Minimum direct gaps of crystals of space group I4/mmm, calculated values

For this sheet I ran r2SCAN calculations in the unnamed plane-wave code on 10 crystals of space group I4/mmm. The table gives the resulting minimum direct gaps. I took the crystal structures from earlier relaxations with PBEsol. I did not calculate the mean atomic mass. It is fixed by the chemical formula alone.

| crystal | mean atomic mass (u) | minimum direct gap (eV) |
|---|---|---|
| Li3SbO4 | 25.8 | 2.916 |
| Ba3In2O6 | 67.1 | 1.974 |
| Sc2Pb3O5F2 | 69.1 | 2.860 |
| Ba2Zn3As2O2 | 72.5 | 0.718 |
| Ca4Bi2O | 84.9 | 1.442 |
| Tl2Pb3O5F2 | 95.7 | 1.746 |
| BaMn2Sb2 | 98.1 | 0.516 |
| Bi2SeO2 | 105.8 | 1.910 |
| Zr2Pb3Se7 | 113.1 | 0.720 |
| BaMn2Bi2 | 133.0 | 0.491 |

The minimum direct gap and the mean atomic mass tend to move in opposite directions: where the minimum direct gap is larger, the mean atomic mass is mostly lower. The tendency does not hold for Bi2SeO2 and Ba2Zn3As2O2: although the minimum direct gap of Bi2SeO2 (1.910 eV) is larger than that of Ba2Zn3As2O2 (0.718 eV), the mean atomic mass of Bi2SeO2 (105.8 u) is higher than that of Ba2Zn3As2O2 (72.5 u). In this table Li3SbO4 has the largest minimum direct gap, 2.916 eV, and BaMn2Bi2 the smallest, 0.491 eV.